For 8 crystals of space group P1 that contain silicon we computed the volume per atom and density with PBE in the unnamed code, and the results are collected in the table. The mean atomic mass in the table is not a result of the calculations but follows directly from the formula.

| crystal | volume per atom (Å³) | mean atomic mass (u) | density (g/cm³) |
|---|---|---|---|
| GaCu6Si | 12.47 | 59.9 | 8.0 |
| ZrTaSiBiO8 | 12.02 | 53.1 | 7.3 |
| Zn4Ag4SiSnTe6Se4 | 29.30 | 96.1 | 5.4 |
| ZrSi2 | 17.35 | 49.1 | 4.7 |
| SiC7 | 6.91 | 14.0 | 3.4 |
| Si5C19 | 7.72 | 15.4 | 3.3 |
| HfSi3O8 | 18.51 | 32.6 | 2.9 |
| Si9N8O6 | 12.51 | 20.0 | 2.7 |

If you compare two crystals from the table, the one with the higher density usually also has the higher mean atomic mass. An example that breaks the trend is SiC7, which has a higher density than HfSi3O8 (3.4 g/cm³ and 2.9 g/cm³) but a mean atomic mass that is lower (14.0 u and 32.6 u). Density is the mean atomic mass divided by the volume per atom. The heavier atoms of HfSi3O8 are spread over 18.51 Å³ each, against 6.91 Å³ for SiC7, so HfSi3O8 ends up less dense. Sorted from the highest density to the lowest density, the list starts with GaCu6Si at 8.0 g/cm³ and ends with Si9N8O6 at 2.7 g/cm³.

Keep in mind that volumes from PBE tend to be slightly larger than measured ones, which makes the densities slightly too low.